For 12 crystals of space group P-3m1, the c-axis Drude plasma energy, density and basal-plane product of resistivity and mean free path were calculated with PBEsol using the unnamed plane-wave code, and the results are collected in the following table.

```
crystal   c-axis Drude plasma energy (eV)  density (g/cm³)  basal-plane product of resistivity and mean free path (×10⁻¹⁶ Ω m²)
Zr2NbN3                             7.696            7.753                                                                6.543
HfV2N3                              5.433            9.445                                                                6.857
CuAgGe2                             6.176            7.716                                                                7.812
CuAuSn2                             6.938           10.180                                                                8.987
ZrTa2C3                             6.368           11.808                                                               10.056
LaSi2Ge2                            4.945            5.369                                                               10.504
Ga3Ni2                              4.614            8.034                                                               11.251
KTiS2                               1.004            3.151                                                               12.404
Zr2TaC3                             5.238            9.168                                                               13.299
LaAl2Ga2                            4.724            4.945                                                               15.304
CaCu2Sb2                            4.318            6.145                                                               18.185
Sc3Sb2S                             2.230            5.219                                                               18.593
```

ZrTa2C3 has the highest density in the table, 11.808 g/cm³, and KTiS2 the lowest density, 3.151 g/cm³. Where the c-axis Drude plasma energy is higher, the density is mostly higher too.

Against this trend, Zr2NbN3 has a higher c-axis Drude plasma energy than HfV2N3 (7.696 eV and 5.433 eV), but a density that is lower, 7.753 g/cm³ as opposed to 9.445 g/cm³. Further, the density of CuAgGe2 (7.716 g/cm³) is lower than that of Ga3Ni2 (8.034 g/cm³), even though CuAgGe2 has the higher c-axis Drude plasma energy of the two, with 6.176 eV against 4.614 eV. Taken on their own, the 3 crystals that contain zirconium give a mean density of 9.576 g/cm³, against 6.689 g/cm³ for the rest.